**Crystals of space group P3m1: effective electron mass and lattice parameter a**

For 11 crystals of space group P3m1, PBE+D3 calculations in SIESTA yield the effective electron mass and lattice parameter a shown in the table. The mean atomic mass column reflects the formula of each crystal, not a computed value.

```json
[
  {"crystal": "Cd5SnSe4S2", "mean atomic mass (u)": 88.40, "electron mass (mₑ)": 0.154, "a (Å)": 4.257},
  {"crystal": "MgZnPI", "mean atomic mass (u)": 61.89, "electron mass (mₑ)": 0.207, "a (Å)": 4.292},
  {"crystal": "ZnPbTe2", "mean atomic mass (u)": 131.94, "electron mass (mₑ)": 0.631, "a (Å)": 4.448},
  {"crystal": "Cd2PbTe3", "mean atomic mass (u)": 135.80, "electron mass (mₑ)": 0.199, "a (Å)": 4.673},
  {"crystal": "LiAuIBr", "mean atomic mass (u)": 102.68, "electron mass (mₑ)": 0.236, "a (Å)": 4.228},
  {"crystal": "MgZnO2", "mean atomic mass (u)": 30.42, "electron mass (mₑ)": 0.248, "a (Å)": 3.277},
  {"crystal": "Zn2TeSe", "mean atomic mass (u)": 84.33, "electron mass (mₑ)": 0.089, "a (Å)": 4.205},
  {"crystal": "HgPbSe2", "mean atomic mass (u)": 141.43, "electron mass (mₑ)": 0.165, "a (Å)": 4.413},
  {"crystal": "ZnCd5Se4S2", "mean atomic mass (u)": 83.95, "electron mass (mₑ)": 0.097, "a (Å)": 4.193},
  {"crystal": "Cd5HgSe4S2", "mean atomic mass (u)": 95.22, "electron mass (mₑ)": 0.061, "a (Å)": 4.258},
  {"crystal": "Ga4TeSeS2", "mean atomic mass (u)": 68.70, "electron mass (mₑ)": 0.134, "a (Å)": 3.820}
]
```

The lattice parameter a ranges from 3.277 Å for MgZnO2 up to 4.673 Å for Cd2PbTe3. The lattice parameter a and the mean atomic mass mostly increase together across the table. One exception is MgZnPI compared with LiAuIBr. Its lattice parameter a is larger (4.292 Å against 4.228 Å), while its mean atomic mass is lower (61.89 u against 102.68 u). These calculations do not establish that every crystal here can be made. Some exist only on paper.